### Calculated band gap and formation energy for crystals that contain zinc

These 8 crystals that contain zinc are listed with their band gap and formation energy, which we calculated with PBE in GPAW.

\begin{tabular}{lrrr}
\hline
crystal & structure & band gap (eV) & formation energy (eV/atom) \\
\hline
MgHfZnSe4 & C2/m & 1.025 & -0.98 \\
Zn2Cu3 & Immm & 0.000 & -0.08 \\
SrHfZn2 & P4/mmm & 0.000 & -0.08 \\
Ba2ZnS3 & Pnma & 2.115 & -1.68 \\
CaMgZnO3 & P3m1 & 1.817 & -2.19 \\
Zn5PbSe6 & P3m1 & 0.697 & -0.62 \\
CdZnS2 & F-43m & 1.300 & -0.71 \\
Zn5HgS6 & P3m1 & 0.911 & -0.70 \\
\hline
\end{tabular}

As the formation energy goes up, the band gap mostly goes down. Take Ba2ZnS3 and CaMgZnO3: the formation energy is higher for Ba2ZnS3 (-1.68 eV/atom against -2.19 eV/atom), but the band gap is larger (2.115 eV against 1.817 eV). The mean band gap is 1.442 eV for the 3 crystals that contain sulfur and 0.708 eV for all the others.